Computed change in volume per atom and distance to the site's neighbours for point defects in crystals that contain thorium

Here we have 11 point defects in crystals that contain thorium. For each one, the change in volume per atom and distance to the site's neighbours were calculated with SevenNet-0 in SevenNet.

| crystal | crystal structure | defect | change in volume (%) | mean distance to neighbours (Å) |
|---|---|---|---|---|
| ThTiB4 | Cmmm | Hf-doped, cell of 24 atoms | -3.914 | 2.82 |
| ThCN | C2/m | Zr-doped, cell of 24 atoms | -3.421 | 2.22 |
| ThFe3 | R-3m | 16.7% Hf | -2.485 | 3.03 |
| ThFe2 | cubic Laves | 12.5% Hf | -1.970 | 3.03 |
| Th2SeN2 | I4/mmm | P-doped, cell of 25 atoms | -1.189 | 3.77 |
| ThRu2Ge2 | I4/mmm | Si-doped, cell of 25 atoms | -0.530 | 2.43 |
| ThO2 | fluorite | H-doped, cell of 24 atoms | -0.185 | 2.46 |
| ThReB4 | Cmmm | W-doped, cell of 24 atoms | 0.449 | 2.44 |
| ThCo2Si2 | I4/mmm | As-doped, cell of 25 atoms | 0.667 | 2.44 |
| Th3YP8 | Pm | As-doped, cell of 24 atoms | 1.532 | 3.02 |
| ThOsSi3 | I4mm | 16.7% Ge | 1.705 | 2.67 |

Put the distance to the site's neighbours next to the change in volume per atom. No clear pattern shows up in this set.